Exercise: outward shift of the neighbours, maximum shift of a host atom and gap between filled and empty levels for a set of point defects in crystals that contain bismuth

For this exercise we take 6 point defects in crystals that contain bismuth and tabulate their outward shift of the neighbours, maximum shift of a host atom and gap between filled and empty levels. Every value was calculated with PBE, using Quantum ESPRESSO.

```
crystal,crystal structure,defect,mean outward shift of neighbours (Å),max. shift of a host atom (Å),gap between filled and empty levels (eV)
BiFeO3,R3c,"Bi-on-Fe antisite, cell of 30 atoms",0.243,0.30,0.5
CuBiSeO,P4/nmm,"Bi-on-Cu antisite, cell of 32 atoms",0.220,0.31,0.0
ScAlBi2O6,R3,"Sc-on-Bi antisite (site 2 of 2), cell of 30 atoms",-0.188,0.33,3.0
BiVO4,I4_1/amd,"V vacancy, cell of 35 atoms",0.352,0.57,0.0
Ba2TaBiO6,I4/m,"Ba vacancy, cell of 29 atoms",0.138,0.60,0.5
RbBiF6,R-3,"F vacancy, +2% biaxial strain in the (0001) plane, cell of 23 atoms",0.315,0.63,0.4
```

The gap between filled and empty levels and the outward shift of the neighbours broadly move in opposite directions: the crystals with a larger gap between filled and empty levels are, for the most part, those with a smaller outward shift of the neighbours. This does not hold for every pair. Although the gap between filled and empty levels of the F vacancy in RbBiF6 (0.4 eV) is larger than that of the Bi-on-Cu antisite in CuBiSeO (0.0 eV), the outward shift of the neighbours of the F vacancy in RbBiF6 is larger: 0.315 Å against 0.220 Å.